# Calculated band gap, ionisation energy and electron affinity of films with (110) faces

The table lists the band gap, ionisation energy and electron affinity of 6 films with (110) faces, which I calculated with TPSS in VASP. The crystal structures had been relaxed with r2SCAN before these calculations.

| crystal | crystal structure | film | band gap (eV) | ionisation energy (eV) | electron affinity (eV) |
|---|---|---|---|---|---|
| ZnSe(110) | zinc blende | 12.0 Å | 1.93 | 5.70 | 3.8 |
| GaAgSe2(110) | I-42d | 8.4 Å | 1.59 | 5.72 | 4.1 |
| ZnO(110) | zinc blende | 9.7 Å | 1.22 | 5.82 | 4.6 |
| LiInO2(110) | I4_1/amd | 4.6 Å | 1.22 | 4.93 | 3.7 |
| Na2PtH6(110) | Fm-3m | 10.2 Å | 4.03 | 6.42 | 2.4 |
| InN(110) | zinc blende | 5.4 Å | 0.66 | 5.05 | 4.4 |

Of all entries, Na2PtH6(110) shows the largest band gap, at 4.03 eV, while the smallest band gap belongs to InN(110), at 0.66 eV. Broadly, the electron affinity falls as the band gap rises across the table, though not in every case. GaAgSe2(110) and LiInO2(110) go against this. GaAgSe2(110) has the larger band gap of the two (1.59 eV against 1.22 eV), but its electron affinity of 4.1 eV is larger than the 3.7 eV of LiInO2(110).